For 6 crystals that contain germanium, the shear modulus and volume per atom were computed at the PBE level in Quantum ESPRESSO 7.5 and are listed here.

```json
[
  {"crystal": "Si3Ge3N8", "structure": "R-3m", "shear modulus (GPa)": 200.9, "volume per atom (Å³)": 9.33},
  {"crystal": "NaSiGeN3", "structure": "Cm", "shear modulus (GPa)": 94.9, "volume per atom (Å³)": 11.67},
  {"crystal": "CoGe", "structure": "CsCl type", "shear modulus (GPa)": 34.3, "volume per atom (Å³)": 12.56},
  {"crystal": "SiGeSn2", "structure": "R3m", "shear modulus (GPa)": 32.1, "volume per atom (Å³)": 28.98},
  {"crystal": "GeSn", "structure": "zinc blende", "shear modulus (GPa)": 28.4, "volume per atom (Å³)": 29.94},
  {"crystal": "GeTe", "structure": "R3m", "shear modulus (GPa)": 23.6, "volume per atom (Å³)": 28.14}
]
```

Of the crystals in the table, GeSn had the largest volume per atom (29.94 Å³) and Si3Ge3N8 the smallest volume per atom (9.33 Å³). In most cases, the crystals with the larger volume per atom showed the lower shear modulus. Comparing SiGeSn2 with GeTe gave an exception. SiGeSn2 had a larger volume per atom, 28.98 Å³ against 28.14 Å³, and still a shear modulus that was higher, 32.1 GPa against 23.6 GPa. With PBE, volumes usually come out slightly too large and densities slightly too low.